**Gap between filled and empty levels and maximum atomic spin moment of point defects in crystals that contain oxygen**

For 7 point defects in crystals that contain oxygen, the gap between filled and empty levels and maximum atomic spin moment below were computed with HSE06@PBE using GPAW. Structures: relaxed with PBEsol before these calculations.

| crystal | crystal structure | defect | gap between filled and empty levels (eV) | max. spin moment of an atom (μB) |
|---|---|---|---|---|
| Mg3Zn2O5 | C2/m | Au-doped, cell of 30 atoms | 1.77 | 0.47 |
| Al2H2SO3 | – | Al vacancy (4-fold site), sheet, cell of 31 atoms | 1.00 | 0.19 |
| HfO2 | P2_1/c | 12.5% F | 0.88 | 0.18 |
| Si3GeO8 | C2 | Si vacancy (site 2 of 2), cell of 23 atoms | 2.44 | 0.59 |
| GeO2 | P4_12_12 | Al-doped, cell of 24 atoms | 0.64 | 0.12 |
| SiO2 | Pna2_1 | 12.5% Sb | 1.91 | 0.20 |
| SiGeN2O | P2_1 | 25% F | 1.58 | 0.22 |

The maximum atomic spin moment mostly rises with the gap between filled and empty levels: a larger gap between filled and empty levels tends to come with a larger maximum atomic spin moment. Compare SiO2 with 12.5% Sb and Au-doped Mg3Zn2O5: the gap between filled and empty levels is 1.91 eV against 1.77 eV, so larger for SiO2 with 12.5% Sb, but the maximum atomic spin moment of SiO2 with 12.5% Sb, 0.20 μB, is smaller than the 0.47 μB of Au-doped Mg3Zn2O5. The Si vacancy in Si3GeO8 has the largest gap between filled and empty levels in the table, 2.44 eV, and Al-doped GeO2 the smallest, 0.64 eV. The 3 crystals that contain silicon average 1.98 eV in gap between filled and empty levels, the others 1.07 eV.